Using Quantum ESPRESSO 7.5 with rev-vdW-DF2, we calculated the formation energy and volume per atom of 10 crystals that contain hydrogen. The table summarises these values.

```
crystal   structure  formation energy (eV/atom)  volume per atom (Å³)
HS         P4_12_12                      -0.120                  15.5
ZrH4           Cmcm                      -0.185                  10.0
GaAuH4         Cmmm                       0.282                  11.5
ZrH4           C2/c                       0.620                  97.0
HS        rock salt                       1.012                   9.6
GePbH8         Amm2                       0.235                  10.4
Si3H          P-3m1                       0.040                  18.2
MoSiH4N2       Amm2                       0.057                  10.9
BaGeH4       P4/nmm                      -0.150                  13.3
SnH4N2F2       C2/m                      -1.029                   9.5
```

The volume per atom ranges from 9.5 Å³ for SnH4N2F2 up to 97.0 Å³ for ZrH4 (C2/c). If we compare the volume per atom with the formation energy, no consistent pattern appears for these crystals. Although HS (rock salt) and SnH4N2F2 share nearly the same volume per atom, 9.6 Å³ and 9.5 Å³, they differ clearly in formation energy, which is 1.012 eV/atom for HS (rock salt) and -1.029 eV/atom for SnH4N2F2.